The following 12 films that contain oxygen were calculated with PBEsol. The program was GPAW. The table shows their surface energy, ionisation energy, mean nearest-neighbour distance and band gap.

| crystal | crystal structure | film | surface energy (J/m²) | ionisation energy (eV) | mean nearest-neighbour distance (Å) | band gap (eV) |
|---|---|---|---|---|---|---|
| Mg3Zn2O5(001) | Immm | 22.5 Å | 2.17 | 4.314 | 2.084 | 1.4 |
| GeO2(101) | rutile | 7.3 Å | 1.74 | 7.353 | 1.806 | 1.8 |
| LuYO3(11-20) | P6_3/mmc | 5.5 Å | 1.40 | 4.173 | 2.122 | 2.3 |
| Y2HfO5(001) | Cmcm | 16.1 Å | 1.39 | 4.405 | 2.094 | 3.2 |
| HfSiO4(110) | I4_1/amd | 4.7 Å | 1.38 | 7.873 | 1.736 | 4.0 |
| La2MgTiO6(010) | P2_1/c | 8.4 Å | 1.18 | 5.894 | 2.020 | 3.0 |
| SnO2(100) | I4/m | 10.7 Å | 0.87 | 7.256 | 2.036 | 0.8 |
| Zn3CdO4(11-20) | P3m1 | 8.2 Å | 0.86 | 5.919 | 1.947 | 0.9 |
| TiSiO4(010) | Cmmm | 6.3 Å | 0.85 | 7.788 | 1.791 | 1.5 |
| TiO2(001) | Pnma | 13.6 Å | 0.79 | 6.650 | 1.834 | 2.7 |
| Nb2O5(100) | C2/m | 6.4 Å | 0.79 | 5.841 | 1.851 | 2.0 |
| HfTiO4(100) | I-4m2 | 7.8 Å | 0.77 | 6.868 | 1.904 | 3.0 |

At the top of the range lies HfSiO4(110), with an ionisation energy of 7.873 eV. At the bottom lies LuYO3(11-20), with 4.173 eV. Crystals with a larger mean nearest-neighbour distance tend to have a lower ionisation energy. The rule is not strict. Not every pair follows this. SnO2(100) has a mean nearest-neighbour distance of 2.036 Å, and Nb2O5(100) one of 1.851 Å. The ionisation energy of SnO2(100) is higher, however, at 7.256 eV compared with 5.841 eV.